**Results for crystals that contain cobalt: maximum atomic spin moment and density of states near the Fermi level**

We ran PBEsol calculations in SIESTA 5.4.2 for 12 crystals that contain cobalt. The table gives the resulting maximum atomic spin moment and density of states near the Fermi level for each of them.

\begin{tabular}{lrrr}
\hline
crystal & structure & max. spin moment of an atom (μB) & DOS within 0.2 eV of the Fermi level (states/eV per atom) \\
\hline
La2CoO4 & I4/mmm & 1.6 & 0.426 \\
Co8PdRu & P2/m & 1.7 & 1.250 \\
CoNiO2 & R-3m & 2.3 & 0.611 \\
Co4NiCu5 & Cm & 1.6 & 0.999 \\
InCo2 & C2/m & 1.6 & 1.049 \\
Ba2CoCu2Se2O2 & I4/mmm & 1.9 & 0.466 \\
CoNiW4 & R-3m & 0.5 & 1.163 \\
CoPt & P2/m & 1.8 & 1.044 \\
BaCoPF & P4/nmm & 0.5 & 0.347 \\
Hf2CoNi3Si4 & P-4m2 & 0.0 & 0.636 \\
Fe2Co2Ni3Pd & Pmm2 & 3.0 & 0.731 \\
MnCoSn & P6\_3/mmc & 3.1 & 0.786 \\
\hline
\end{tabular}

For these crystals, the density of states near the Fermi level and the maximum atomic spin moment appear to be unrelated. The maximum atomic spin moment is largest for MnCoSn (3.1 μB) and smallest for Hf2CoNi3Si4 (0.0 μB).